# Change in volume per atom and maximum gap near the Fermi level for point defects in crystals that contain oxygen

VASP calculations with r2SCAN give the change in volume per atom and maximum gap near the Fermi level listed here for 10 point defects in crystals that contain oxygen.

```
crystal      crystal structure                      defect  change in volume (%)  max. gap near the Fermi level (eV)
Sc2TaNbO8                 Immm                     12.5% N                  1.82                                 0.5
Cs2Al2As2O7               Imm2  Cl-doped, cell of 26 atoms                  5.74                                 3.7
Zr2HfTiO8                  I-4  Fe-doped, cell of 48 atoms                 -0.29                                 1.4
Zr3TiO8                  I-42m  Hf-doped, cell of 24 atoms                 -0.46                                 3.8
Ta2O5                     C2/c                        5% N                  0.78                                 1.8
ZrSn3O8                   Immm  In-doped, cell of 24 atoms                  1.49                                 2.6
YClO                    P4/nmm  Sr-doped, cell of 24 atoms                  2.53                                 5.5
TaNO                    P2_1/c                     12.5% S                  5.01                                 2.0
AlCuO2                    R-3m  Zn-doped, cell of 28 atoms                  1.01                                 1.2
ScBiSO2                  P-6m2   N-doped, cell of 30 atoms                  0.70                                 1.1
```

Between the change in volume per atom and the maximum gap near the Fermi level of these crystals no clear connection appears. 3 crystals here contain tantalum. Their maximum gap near the Fermi level averages 1.4 eV, against 2.8 eV for the others.